## Calculated maximum atomic spin moment and gap between filled and empty levels of point defects in crystals that contain oxygen

With RS-DDH in the unnamed plane-wave code, the maximum atomic spin moment and gap between filled and empty levels were calculated for 12 point defects in crystals that contain oxygen. The table collects the results. These calculations start from structures that had already been relaxed with r2SCAN.

```
crystal   crystal structure                      defect  max. spin moment of an atom (μB)  gap between filled and empty levels (eV)
MgTi2O5                Cmcm  Cu-doped, cell of 48 atoms                             0.771                                     4.110
LaAlO3                 R-3c  Mo-doped, cell of 40 atoms                             1.775                                     3.631
SiO2               P4_12_12                    12.5% Au                             0.336                                     3.130
ZnMoO4                 P2/c  Cu-doped, cell of 24 atoms                             0.781                                     2.971
CaTiO3                 Pnma   V-doped, cell of 40 atoms                             0.822                                     2.546
TaInO4                 P2/c  Re-doped, cell of 24 atoms                             1.053                                     2.455
MoO3                 P2_1/c  Lu-doped, cell of 32 atoms                             0.855                                     1.897
Ga4GeO8                C2/m  Cd-doped, cell of 26 atoms                             0.286                                     1.472
Ca2Ga2O5               Ima2  Zn-doped, cell of 36 atoms                             0.194                                     1.227
Sr2Ti3O8               C2/m  Sc-doped, cell of 26 atoms                             0.233                                     0.536
Y3TaO7                 Cmcm  Hf-doped, cell of 44 atoms                             0.274                                     0.000
CaGa2O4              spinel  Na-doped, cell of 28 atoms                             0.249                                     0.000
```

At the top end of the maximum atomic spin moment range stands Mo-doped LaAlO3 with 1.775 μB. The bottom end is Zn-doped Ca2Ga2O5 with 0.194 μB. A larger maximum atomic spin moment usually goes with a larger gap between filled and empty levels in this table, with some exceptions.

Not every pair follows this. Re-doped TaInO4 has a larger maximum atomic spin moment than Cu-doped MgTi2O5, 1.053 μB against 0.771 μB, yet its gap between filled and empty levels is smaller: 2.455 eV against 4.110 eV. The 3 crystals that contain gallium have a mean maximum atomic spin moment of 0.243 μB. For the others, the mean is 0.767 μB.